For 11 crystals of three elements I computed the volume per atom, formation energy and minimum direct gap using r2SCAN as implemented in VASP. The values are collected below.

<table>
<tr><th>crystal</th><th>structure</th><th>volume per atom (Å³)</th><th>formation energy (eV/atom)</th><th>minimum direct gap (eV)</th></tr>
<tr><td>Al2SiO5</td><td>P-1</td><td>9.16</td><td>-3.2608</td><td>6.752</td></tr>
<tr><td>CsLi2Cl3</td><td>Cmcm</td><td>26.68</td><td>-2.1361</td><td>6.309</td></tr>
<tr><td>Mg4ZnO5</td><td>C2/m</td><td>9.34</td><td>-2.7464</td><td>4.780</td></tr>
<tr><td>HfSiO4</td><td>P-3m1</td><td>22.14</td><td>-3.1373</td><td>4.363</td></tr>
<tr><td>BaZrO3</td><td>cubic perovskite</td><td>14.96</td><td>-3.6524</td><td>3.925</td></tr>
<tr><td>MgZn3O4</td><td>R-3m</td><td>9.65</td><td>-1.9284</td><td>2.275</td></tr>
<tr><td>Al3InSb4</td><td>I-42m</td><td>30.83</td><td>-0.2524</td><td>1.471</td></tr>
<tr><td>CaAs2C</td><td>R-3m</td><td>30.03</td><td>0.1025</td><td>0.920</td></tr>
<tr><td>ZrPb2O6</td><td>P-3m1</td><td>12.14</td><td>-1.8237</td><td>0.865</td></tr>
<tr><td>GePb3Te4</td><td>P4/mmm</td><td>32.93</td><td>-0.3491</td><td>0.777</td></tr>
<tr><td>Ga3Sb2As</td><td>I-4m2</td><td>26.75</td><td>-0.2748</td><td>0.284</td></tr>
</table>

In this set the minimum direct gap is smallest for Ga3Sb2As (0.284 eV) and largest for Al2SiO5 (6.752 eV). Crystals with a larger minimum direct gap mostly have a lower formation energy, though not without exceptions. Compare CsLi2Cl3 with BaZrO3: the first has the larger minimum direct gap (6.309 eV against 3.925 eV) and still the higher formation energy (-2.1361 eV/atom against -3.6524 eV/atom). Al3InSb4 and ZrPb2O6 likewise break the pattern. Of the two, Al3InSb4 has the larger minimum direct gap, 1.471 eV against 0.865 eV for ZrPb2O6. Even so, the formation energy I obtained for Al3InSb4, -0.2524 eV/atom, is higher than the -1.8237 eV/atom of ZrPb2O6.